### The mean nearest-neighbour distance and density of crystals of three elements, calculated

The table gives mean nearest-neighbour distance and density for 14 crystals of three elements, calculated with vdW-DF-C09 in SIESTA 5.4.2. The column of mean atomic mass needs no calculation, only the formula.

| crystal | structure | mean nearest-neighbour distance (Å) | density (g/cm³) | mean atomic mass (u) |
|---|---|---|---|---|
| CsLaSe2 | R-3m | 3.162 | 5.106 | 107.44 |
| SnTeSe | P6_3mc | 2.959 | 6.361 | 108.43 |
| SnPbSb2 | R3m | 2.878 | 5.906 | 142.36 |
| Bi2Sb2S3 | R-3m | 2.850 | 6.657 | 108.24 |
| CdSn4S5 | I4/mmm | 2.743 | 5.243 | 74.75 |
| Sn3Se2S4 | C2/m | 2.633 | 4.924 | 71.37 |
| Ti3Fe3Sn2 | P-6m2 | 2.625 | 7.332 | 68.57 |
| Mo2SeS3 | P3m1 | 2.430 | 5.644 | 61.18 |
| VCrS4 | P-6m2 | 2.316 | 4.016 | 38.53 |
| Ca2CdN2 | I4/mmm | 2.193 | 4.360 | 44.12 |
| AlBP2 | P-4m2 | 2.131 | 2.568 | 24.93 |
| AlBP2 | C2/m | 2.048 | 2.706 | 24.93 |
| CaIr2O6 | P-31m | 2.005 | 7.677 | 57.83 |
| AuO2F6 | P-1 | 1.773 | 5.051 | 38.11 |

The mean nearest-neighbour distance ranges from 1.773 Å for AuO2F6 to 3.162 Å for CsLaSe2. The mean atomic mass and the mean nearest-neighbour distance broadly rise together in this table. SnPbSb2 goes against this. Its mean atomic mass is higher than that of CsLaSe2 (142.36 u against 107.44 u), yet its mean nearest-neighbour distance is smaller (2.878 Å against 3.162 Å).